Calculated band gap and lattice parameter a for crystals of space group P4/mmm that contain fluorine

For 7 crystals of space group P4/mmm that contain fluorine we computed the band gap and lattice parameter a with WC in SIESTA 5.4.2, and the results are collected in the table.

\begin{tabular}{lrr}
\hline
crystal & band gap (eV) & a (Å) \\
\hline
BaSrF4 & 6.677 & 4.21 \\
NbTeF2 & 0.000 & 4.05 \\
TaTeF2 & 0.000 & 4.03 \\
SrCaF4 & 6.934 & 3.96 \\
SrCdF4 & 4.051 & 3.95 \\
VTeF2 & 0.000 & 3.78 \\
SrMgF4 & 5.712 & 3.78 \\
\hline
\end{tabular}

We looked for a trend between the lattice parameter a and the band gap here and found none worth stating. With nearly equal lattice parameter a (3.96 Å and 3.95 Å), SrCaF4 and SrCdF4 still end up with quite different values of the band gap, 6.934 eV and 4.051 eV.